Calculated effective electron mass, volume per atom and effective hole mass of crystals of four elements

The table below collects the effective electron mass, volume per atom and effective hole mass for 11 crystals of four elements. Every value comes from a PBEsol+U calculation carried out in VASP.

\begin{tabular}{lrrr}
\hline
crystal & electron mass (mₑ) & volume per atom (Å³) & hole mass (mₑ) \\
\hline
CaTiSb2S6 (R3) & 1.459 & 22.93 & 0.5 \\
MgZnCo4O8 (F-43m) & 0.856 & 9.15 & 3.2 \\
TiCdSb2S6 (R3) & 0.584 & 22.22 & 0.6 \\
MgZnRh4O8 (F-43m) & 0.561 & 10.85 & 2.7 \\
Mg2SiGeP4 (I-4) & 0.394 & 21.30 & 0.3 \\
TiSnPb2O6 (I4mm) & 0.318 & 13.02 & 0.6 \\
TiSnPb2O6 (Fm-3m) & 0.283 & 12.92 & 0.8 \\
SrYbMg4Sb4 (P2/m) & 0.257 & 28.57 & 0.2 \\
Al2CuAuS4 (I-4) & 0.194 & 19.21 & 0.8 \\
Mg4CdSe4S (Imm2) & 0.185 & 25.83 & 0.5 \\
GaCuSeS (Cc) & 0.106 & 19.83 & 0.3 \\
\hline
\end{tabular}

Looking at the volume per atom and the effective hole mass side by side, one tends to fall as the other rises: a larger volume per atom mostly comes with a smaller effective hole mass. Set against Mg2SiGeP4, CaTiSb2S6 breaks the pattern: with 22.93 Å³ its volume per atom is larger than the 21.30 Å³ of Mg2SiGeP4, but with 0.5 mₑ its effective hole mass is larger than the 0.3 mₑ of Mg2SiGeP4. The volume per atom is largest for SrYbMg4Sb4, with 28.57 Å³, and smallest for MgZnCo4O8, with 9.15 Å³.